This table covers 13 antimony vacancies. For each of them it gives the maximum shift of a host atom and outward shift of the neighbours. The values come from PBEsol calculations run in VASP 6.6.1.

| crystal | crystal structure | defect | max. shift of a host atom (Å) | mean outward shift of neighbours (Å) |
|---|---|---|---|---|
| Na3Sb | Cmcm | Sb vacancy, −1.2% biaxial strain in the (11-20) plane, cell of 31 atoms | 0.3 | 0.0 |
| AlIn4Sb5 | R3m | Sb vacancy (site 1 of 5), cell of 29 atoms | 0.8 | -0.6 |
| Al2Ga4InSb7 | R3m | Sb vacancy (site 7 of 7), cell of 41 atoms | 0.9 | -0.5 |
| CdSbSe3 | – | Sb vacancy, sheet, cell of 29 atoms | 1.3 | -0.6 |
| GaAlSb2 | R3m | Sb vacancy (next to 3 Al and 1 Ga), cell of 27 atoms | 0.5 | -0.4 |
| AlGa2Sb3 | Imm2 | Sb vacancy (next to 2 Al and 2 Ga), cell of 29 atoms | 0.7 | -0.4 |
| Al2InSb3 | P3m1 | Sb vacancy (site 4 of 6), cell of 35 atoms | 0.6 | -0.6 |
| AlSb | Cmc2_1 | Sb vacancy, +0.5% biaxial strain in the (11-20) plane, cell of 31 atoms | 1.0 | -0.2 |
| Ti3Sb | Pm-3n | Sb vacancy, cell of 31 atoms | 0.0 | 0.0 |
| AlIn3SbP3 | R3m | Sb vacancy, cell of 31 atoms | 0.5 | -0.3 |
| Li3Sb | Fm-3m | Sb vacancy, cell of 63 atoms | 0.2 | -0.1 |
| Al2GaInSb4 | Pmm2 | Sb vacancy (next to 2 Al and 2 In), cell of 31 atoms | 0.7 | -0.3 |
| Al2GaIn3Sb6 | Cm | Sb vacancy (site 2 of 6), cell of 35 atoms | 2.9 | -0.7 |

Where the maximum shift of a host atom is larger, the outward shift of the neighbours is mostly smaller. The Sb vacancy in AlSb does not fit this pattern when set beside the Sb vacancy in Al2InSb3. Its maximum shift of a host atom is larger, 1.0 Å against 0.6 Å. Its outward shift of the neighbours is larger, -0.2 Å against -0.6 Å. The Sb vacancy in Al2GaIn3Sb6 has the largest maximum shift of a host atom of the table, 2.9 Å. The Sb vacancy in Ti3Sb has the smallest, 0.0 Å.